# Minimum direct gap, ionisation energy, mean nearest-neighbour distance and surface energy of films with (010) faces

The minimum direct gap, ionisation energy, mean nearest-neighbour distance and surface energy of 10 films with (010) faces follow. They were calculated with VASP 6.6.1, using PBE.

```
crystal          crystal structure    film  minimum direct gap (eV)  ionisation energy (eV)  mean nearest-neighbour distance (Å)  surface energy (J/m²)
ZrHfO4(010)                   Cmmm   6.9 Å                     3.66                    7.43                                2.005                   0.70
HfSnO4(010)                 P2_1/m   7.0 Å                     2.89                    7.16                                1.999                   0.95
ZrTiO4(010)               P2_12_12   5.1 Å                     2.90                    6.69                                1.875                   0.90
Cd3HgSe2S2(010)                 Cm   6.5 Å                     1.56                    5.81                                2.554                   0.25
ZnCd2Te2S(010)                  Cm   4.4 Å                     2.14                    5.60                                2.474                   0.18
Al2GaP3(010)                    Cc   5.8 Å                     0.48                    5.58                                2.354                   0.87
InSbTe3(010)                    Cc  16.3 Å                     0.81                    5.26                                2.835                   0.12
Al2InAs3(010)                 Imm2  18.7 Å                     1.10                    5.11                                2.500                   0.70
BiSb3Te5Se(010)                 Cm   8.5 Å                     1.04                    4.93                                2.788                   0.23
Sb2Te2Se(010)                   Pm  10.5 Å                     0.32                    4.86                                2.800                   0.33
```

The surface energy is highest for HfSnO4(010), 0.95 J/m², and lowest for InSbTe3(010), 0.12 J/m². In most cases a larger mean nearest-neighbour distance goes with a lower surface energy. This is a tendency, not a law. An exception: Sb2Te2Se(010) has a larger mean nearest-neighbour distance than ZnCd2Te2S(010) (2.800 Å against 2.474 Å). Its surface energy is higher all the same (0.33 J/m² against 0.18 J/m²). Compare ZnCd2Te2S(010) and Al2InAs3(010). Mean nearest-neighbour distance: 2.474 Å and 2.500 Å. Surface energy: 0.18 J/m² and 0.70 J/m². Similar mean nearest-neighbour distance, different surface energy.